Each row of the table is one of 14 crystals of space group P4/mmm. The columns hold Young's modulus, elastic constant C44, longitudinal speed of sound and formation energy, and these were computed in UPET with PET-OMat-S.

```
crystal      Young's modulus (GPa)  C44 (GPa)  longitudinal speed of sound (km/s)  formation energy (eV/atom)
Fe2Ni2Ir5Si                    279        142                                 4.8                       -0.09
Mn2Ni5Pt                       232        130                                 5.3                       -0.18
Al3Rh2Ru                       278        108                                 6.5                       -0.97
TiAl6W                         198         91                                 6.6                       -0.28
NbRu3Si2                       229         79                                 6.2                       -0.51
Mn2CdSi                         78         65                                 4.5                       -0.03
TiNb4Ru5                       169         61                                 5.6                       -0.28
Mn4In5Ni                        93         50                                 3.7                        0.13
Ti3Ni2Mo                       123         37                                 5.6                       -0.31
Y2Ga8Cu                         85         36                                 4.1                       -0.41
BePbS2                          84         25                                 4.4                        0.00
Cd2TeS                          66         22                                 3.7                       -0.31
SrLi4Se2I2                      28          8                                 3.3                       -1.37
Na4SrSe2I2                      16          5                                 2.9                       -1.29
```

Of all the crystals here, Fe2Ni2Ir5Si has the highest elastic constant C44, with 142 GPa. The lowest elastic constant C44 is found for Na4SrSe2I2, with 5 GPa. On the whole, a higher elastic constant C44 goes with a higher Young's modulus in this table. A few crystals may not follow this. The tendency does not hold everywhere. Take Mn2CdSi and Ti3Ni2Mo. The elastic constant C44 of Mn2CdSi is 65 GPa and that of Ti3Ni2Mo is 37 GPa, so Mn2CdSi has the higher elastic constant C44. Even so, the Young's modulus of Mn2CdSi is lower than that of Ti3Ni2Mo, 78 GPa compared with 123 GPa.

We should keep one limit in mind. These calculations cannot tell us whether every crystal here can actually be made, and some exist only on paper.